# Computed volume per atom and band gap for crystals that contain oxygen

For 17 crystals that contain oxygen, the table gives volume per atom and band gap as calculated with PBE in GPAW 26.7.0.

```
crystal	structure	volume per atom (Å³)	band gap (eV)
GeO2	Pbcn	9.6	1.44
TiO2	P4_2nm	10.7	1.92
HfSiGeSnO8	Imm2	10.8	1.73
Na2NiO6	R-3	11.0	0.00
YTaSi2O8	I-4m2	11.3	3.33
SiCO4	P321	11.7	5.60
KLaTi2O6	Amm2	12.3	2.14
ZnO	P6_3mc	12.3	0.67
Ca2ZrTiO6	C2/m	12.4	2.78
HfSnO4	Pnc2	12.4	2.84
BaSc2ZrO6	R32	13.5	3.08
Mn2TeO	P-6m2	16.5	0.00
LaCoTeO2	Pmm2	19.2	0.00
TiSiO4	P321	19.3	3.56
HfMoO5	I4mm	19.5	0.97
Sr2SO	P4/mmm	23.4	2.25
Cs2Zn3N2O	P6/mmm	30.4	0.00
```

Of the crystals in the table, Cs2Zn3N2O has the largest volume per atom, 30.4 Å³, and GeO2 the smallest volume per atom, 9.6 Å³. No clear link between the band gap and the volume per atom can be seen here.